This table holds calculated values for 9 crystals of space group R3m. It gives their band gaps. LDA in Quantum ESPRESSO 7.5 was used. The crystal structures were relaxed beforehand with a different method, r2SCAN. The mean atomic mass comes from the formula, not from the calculations.

```
crystal   band gap (eV)  mean atomic mass (u)
Tl3AsSe3           0.66                132.14
Tl3AsS3            0.96                112.03
Tl3AsO3            1.18                105.15
SnPbO3             1.10                 74.78
AlInSbP            0.00                 73.63
Zr4N3              0.00                 58.13
InSiP              0.68                 57.96
V2AlC              0.00                 35.22
NaCNO              4.23                 16.25
```

- The band gap varies without a clear pattern as the mean atomic mass changes.
- Consider Tl3AsO3 1.18 eV, Tl3AsS3 0.96 eV, Tl3AsSe3 0.66 eV. One element goes down a group from each crystal to the next. The band gap falls every time.
- Among the crystals, 3 contain oxygen. On average, their band gap is 2.17 eV. The remaining crystals average 0.38 eV.